## Crystals that contain tantalum: calculated density of states near the Fermi level and volume per atom

For 19 crystals that contain tantalum, the density of states near the Fermi level and volume per atom were calculated with PBE using CP2K 2026.2, and the values are given below.

```
crystal      structure  DOS within 0.2 eV of the Fermi level (states/eV per atom)  volume per atom (Å³)
TaCu2      cubic Laves                                                      1.829                 13.90
Ta2VW3            Cmmm                                                      0.796                 16.20
Zr2TaVSi4         Pmm2                                                      0.719                 16.55
Ta3Nb3Si4         Amm2                                                      0.670                 15.97
TaCrH             Amm2                                                      0.622                 10.71
Ta2V2SiC3          R3m                                                      0.604                 11.55
TaVSi2            Immm                                                      0.591                 14.46
TaVRe2            P2/m                                                      0.568                 15.18
TaNbS5            I4mm                                                      0.448                 34.43
TaO2            rutile                                                      0.400                 11.78
Ta2NbCN2         P-6m2                                                      0.398                 11.10
TaAgP2            R-3m                                                      0.358                 17.52
TaSi2C3           Imm2                                                      0.354                 11.63
TaNb3N4             Pm                                                      0.309                 13.14
TiTa2Si6          C222                                                      0.240                 14.52
TaAsS4            Cmmm                                                      0.226                 21.57
TaVB2            P-6m2                                                      0.175                 13.39
TaPb2BiO6       P4/mmm                                                      0.146                 15.83
TaNb2N3             Cm                                                      0.087                 10.90
```

The highest density of states near the Fermi level in the table is found for TaCu2 (1.829 states/eV per atom), the lowest for TaNb2N3 (0.087 states/eV per atom). No consistent trend of the density of states near the Fermi level with the volume per atom could be identified in the table.